**Crystals of two elements: calculated density and mean nearest-neighbour distance**

Calculated values of the density and mean nearest-neighbour distance are presented for 10 crystals of two elements. The calculations were carried out with GPAW at the PBE+D3(BJ) level. The mean atomic mass is not a calculated quantity but follows directly from the chemical formula.

```
crystal            density (g/cm³)  mean nearest-neighbour distance (Å)  mean atomic mass (u)
Te5Se (C2)                    6.53                                 2.80                119.50
WTe2 (Pmn2_1)                 9.91                                 2.74                146.35
ZrTe2 (P6_3/mmc)              6.56                                 2.90                115.47
MgAg3 (P6_3/mmc)              8.50                                 2.87                 86.98
VF4 (Cmmm)                    3.09                                 1.84                 25.39
CdS (WC type)                 5.87                                 2.74                 72.23
NiBr2 (R-3m)                  5.22                                 2.53                 72.83
HgS (zinc blende)             7.41                                 2.57                116.33
MgAu3 (P6_3/mmc)             14.88                                 2.86                153.80
ZrS3 (P2_1/m)                 3.86                                 2.34                 46.85
```

Of the crystals considered, MgAu3 has the highest density, at 14.88 g/cm³, whereas VF4 has the lowest, at 3.09 g/cm³. In broad terms, the mean atomic mass tends to be higher where the density is higher. MgAg3 and Te5Se run counter to this tendency. The density of MgAg3 (8.50 g/cm³) exceeds that of Te5Se (6.53 g/cm³), whereas the mean atomic mass of MgAg3 (86.98 u) is lower than that of Te5Se (119.50 u). That Te5Se is less dense than MgAg3 while having heavier atoms follows from the space they occupy: the volume per atom is 30.4 Å³ for Te5Se and 17.0 Å³ for MgAg3.